A table of Fermi velocity and density of states near the Fermi level for crystals that contain carbon

The table below lists the Fermi velocity and density of states near the Fermi level of 10 crystals that contain carbon, all calculated with RPBE in SIESTA. Before the calculations, the structures were relaxed with a different method, PBEsol.

\begin{tabular}{lrrr}
\hline
crystal & structure & mean Fermi velocity (×10⁵ m/s) & DOS within 0.2 eV of the Fermi level (states/eV per atom) \\
\hline
NbVCN & P4/mmm & 5.27 & 0.555 \\
TaMoCS & P3m1 & 5.21 & 0.433 \\
WC & Cmcm & 7.18 & 0.421 \\
TiVCN & R3m & 4.38 & 0.411 \\
TiMoC2 & P-6m2 & 5.73 & 0.399 \\
TaMoAsC & P3m1 & 3.11 & 0.381 \\
TaNbC2 & P4/mmm & 8.74 & 0.329 \\
TaMoCN & P3m1 & 3.70 & 0.263 \\
ZrHfCN & R3m & 8.65 & 0.233 \\
MoC & WC type & 5.65 & 0.211 \\
\hline
\end{tabular}

The density of states near the Fermi level is highest for NbVCN (0.555 states/eV per atom) and lowest for MoC (0.211 states/eV per atom). Sorting the crystals by density of states near the Fermi level gives no clear ordering of the Fermi velocity.